## Comparing maximum gap near the Fermi level, distance to the site's neighbours and change in volume per atom across point defects in crystals that contain gallium

The maximum gap near the Fermi level, distance to the site's neighbours and change in volume per atom shown below were not measured but calculated, with r2SCAN+rVV10 in the unnamed code, for 8 point defects in crystals that contain gallium.

```
crystal     crystal structure                                                               defect  max. gap near the Fermi level (eV)  mean distance to neighbours (Å)  change in volume (%)
Ti2GaPt2Sb              I-42d                                           Nb-doped, cell of 24 atoms                                 0.9                             2.89                 0.559
Al2GaAsP2               I-4m2                                                               25% Pb                                 0.6                             2.71                 6.705
GaAlSb2                 I-42d                                           Sn-doped, cell of 32 atoms                                 0.9                             2.64                 0.063
GaCuTe2                 I-42d  Co-doped, +1.6% biaxial strain in the (001) plane, cell of 32 atoms                                 0.3                             2.55                -0.082
Ga3B4P7                 I-4m2                                                             6.67% Ge                                 0.6                             2.30                -0.124
Ga6P5N                     Cm                                           Sn-doped, cell of 36 atoms                                 0.2                             2.26                 1.502
GaAgO2                 Pna2_1                                           Al-doped, cell of 32 atoms                                 0.7                             1.76                -0.747
InGaZnO4                  R3m                                           Si-doped, cell of 28 atoms                                 1.8                             1.76                -0.361
```

The change in volume per atom and the distance to the site's neighbours generally go up together here: where the change in volume per atom is larger, the distance to the site's neighbours is usually larger too. Not every pair follows the trend, however. Sn-doped Ga6P5N has a larger change in volume per atom than Sn-doped GaAlSb2, with 1.502 % compared with 0.063 %, but its distance to the site's neighbours of 2.26 Å is smaller than the 2.64 Å of Sn-doped GaAlSb2.